For 18 crystals that contain tantalum, the volume per atom and formation energy were calculated with SCAN using VASP 6.6.1. The results are collected in the following table.

```
crystal             structure  volume per atom (Å³)  formation energy (eV/atom)
ZrTiTaSi6                  P2                 14.92                       -0.46
Ta6As5P                 P-62m                 16.77                       -0.61
TaSbO5                   Amm2                 13.60                       -2.24
TaV2N3                    R32                  9.30                       -1.33
Ta2Nb3VN6                  P3                 11.02                       -1.30
Ta2W2Si5Ge3                Pm                 14.37                       -0.20
MgTaO3       cubic perovskite                 12.43                       -2.42
TaZnO3       cubic perovskite                 12.33                       -2.07
TaHgO3       cubic perovskite                 12.77                       -2.02
TaNbC2                    P-6                 12.27                       -0.08
Sr2TaBiO6                C2/m                 14.74                       -2.78
TaW2N3                    R32                 10.25                       -0.51
TaNb2N3                   R32                 10.92                       -1.26
ZrTaC2                    P-6                 13.42                       -0.10
Ta7Ag                   Im-3m                 17.32                        0.12
TaNbN2                   Pmm2                 10.74                       -1.33
LaLuTa2O8                  P2                 12.78                       -3.54
TaCo6W                  P-6m2                 11.27                       -0.03
```

Of the crystals in the table, Ta7Ag has the largest volume per atom at 17.32 Å³, and TaV2N3 the smallest at 9.30 Å³. No clear relation between the volume per atom and the formation energy can be seen in this table. Averaged over the 5 crystals that contain nitrogen, the volume per atom is 10.45 Å³. For the others, the average is 13.77 Å³. With a volume per atom of 14.92 Å³, ZrTiTaSi6 is close to Sr2TaBiO6 (14.74 Å³). Their formation energies, however, are clearly different: -0.46 eV/atom for ZrTiTaSi6 and -2.78 eV/atom for Sr2TaBiO6. It should be borne in mind that these calculations do not show whether every crystal listed can be made. Some are known only as hypothetical structures.